### Computed change in volume per atom, substitution energy and distance to the site's neighbours for lead-doped crystals

This report covers 17 lead-doped crystals. Their change in volume per atom, substitution energy and distance to the site's neighbours were obtained from PBE calculations carried out in Quantum ESPRESSO and are given in the following table.

| crystal | crystal structure | defect | change in volume (%) | substitution energy (eV) | mean distance to neighbours (Å) |
|---|---|---|---|---|---|
| AlInCu2O4 | P-3m1 | Pb-doped, cell of 32 atoms | 7.28 | 5.202 | 2.329 |
| Ti2AlN | P6_3/mmc | Pb-doped, cell of 32 atoms | 1.60 | 1.115 | 2.953 |
| MgAl3B8 | P6/mmm | Pb-doped, cell of 48 atoms | 3.82 | 4.011 | 2.696 |
| Al2GaInO6 | R3 | Pb-doped, cell of 40 atoms | 1.51 | 6.713 | 2.334 |
| ScAlN2 | C2/m | Pb-doped, cell of 24 atoms | 7.85 | 6.147 | 2.390 |
| AlGa2InO6 | R3 | Pb-doped, cell of 40 atoms | 1.63 | 2.617 | 2.331 |
| Al6CoAg3 | P3m1 | Pb-doped, cell of 30 atoms | 3.23 | 1.374 | 2.609 |
| NaAu2 | cubic Laves | Pb-doped, cell of 24 atoms | 0.64 | 1.052 | 3.359 |
| Ga2InN3 | P3m1 | Pb-doped, cell of 36 atoms | 1.36 | 2.240 | 2.236 |
| Sr2HfTiO6 | I4/m | Pb-doped, cell of 30 atoms | 0.33 | 4.191 | 2.876 |
| GaInP2 | P-4m2 | Pb-doped, cell of 32 atoms | 1.56 | 1.611 | 2.693 |
| Y2Sc3In2N7 | Imm2 | Pb-doped, cell of 28 atoms | 1.97 | 1.955 | 2.495 |
| CaPd2Ge2 | I4/mmm | Pb-doped, cell of 25 atoms | 3.80 | 0.868 | 2.814 |
| HfWN2 | P-6m2 | Pb-doped, cell of 36 atoms | 1.80 | 4.165 | 2.526 |
| AlInCdO4 | R3m | Pb-doped, cell of 28 atoms | 5.63 | 5.629 | 2.226 |
| LiScSn | half-Heusler | Pb-doped, cell of 24 atoms | 4.71 | 1.295 | 3.005 |
| InAgSe2 | I-42d | Pb-doped, cell of 32 atoms | 1.32 | 0.921 | 2.816 |

The values of substitution energy are bounded by those of Pb-doped Al2GaInO6 and Pb-doped CaPd2Ge2, at 6.713 eV and 0.868 eV respectively. Crystals with a larger distance to the site's neighbours tend to have a lower substitution energy, although the relation is not strict. One departure from the trend concerns Pb-doped Sr2HfTiO6 and Pb-doped Al6CoAg3. With a distance to the site's neighbours of 2.876 Å, Pb-doped Sr2HfTiO6 lies above Pb-doped Al6CoAg3 at 2.609 Å, but its substitution energy, 4.191 eV, is higher than that of Pb-doped Al6CoAg3, 1.374 eV. Although the distance to the site's neighbours of Pb-doped Ga2InN3 (2.236 Å) is close to that of Pb-doped AlInCdO4 (2.226 Å), their substitution energies differ markedly, at 2.240 eV and 5.629 eV. All defects considered are neutral. Their energies are given for atoms exchanged with the pure elements.